### Elemental crystals compared by elastic constant C33, shear modulus and transverse speed of sound

We calculated the elastic constant C33, shear modulus and transverse speed of sound of 12 elemental crystals with PBE, running the calculations in SIESTA. The table gathers the results.

```
crystal        C33 (GPa)  shear modulus (GPa)  transverse speed of sound (km/s)
Mg (P6_3/mmc)       67.9                 20.1                               3.4
Te (P3_221)         74.4                 19.1                               1.8
Ti (P6/mmm)        254.2                 64.1                               3.7
Ru (hcp)           651.2                194.5                               4.0
Na (hcp)            18.1                  4.0                               2.0
Al (P6_3/mmc)      113.5                 31.2                               3.4
Au (I4/mmm)        149.5                 22.3                               1.1
Be (hcp)           402.9                166.9                               9.4
C (I4/mmm)        1148.4                409.2                              11.2
Li (hcp)            34.9                  7.0                               3.5
Te (P3_121)         95.3                 25.5                               2.0
Cd (hcp)            59.8                  6.4                               0.9
```

The highest elastic constant C33 belongs to C (1148.4 GPa), the lowest to Na (18.1 GPa). Sort the rows by elastic constant C33 and the shear modulus mostly climbs along with it, so a higher elastic constant C33 usually means a higher shear modulus. Te (P3_221) and Mg run against this tendency. Te (P3_221) has the higher elastic constant C33 of the two (74.4 GPa and 67.9 GPa), while its shear modulus is lower (19.1 GPa and 20.1 GPa).